Net spin moment per atom and density of states at the Fermi level of crystals that contain cobalt

For 7 crystals that contain cobalt, we calculated the net spin moment per atom and density of states at the Fermi level. The calculations used LDA and were carried out in FLEUR. A separate method, PBE, was used to relax the structures first.

| crystal | structure | net moment per atom (μB) | DOS at the Fermi level (states/eV per atom) |
|---|---|---|---|
| Fe5Co3Ni2 | Cmmm | 2.0 | 1.2 |
| FeCoNi | I4mm | 1.6 | 1.3 |
| Co3Ni2Pd5 | Cmmm | 0.9 | 1.4 |
| CaCoO2 | P4/mmm | 0.5 | 0.8 |
| CoNiRu | I4mm | 0.4 | 1.5 |
| GaInCo2Cu2 | P-6m2 | 0.3 | 0.7 |
| CoNiMo | I4mm | 0.3 | 1.3 |

At the top of the density of states at the Fermi level scale sits CoNiRu, with 1.5 states/eV per atom. At the bottom sits GaInCo2Cu2, with 0.7 states/eV per atom. In this table, the net spin moment per atom and the density of states at the Fermi level show no clear relation.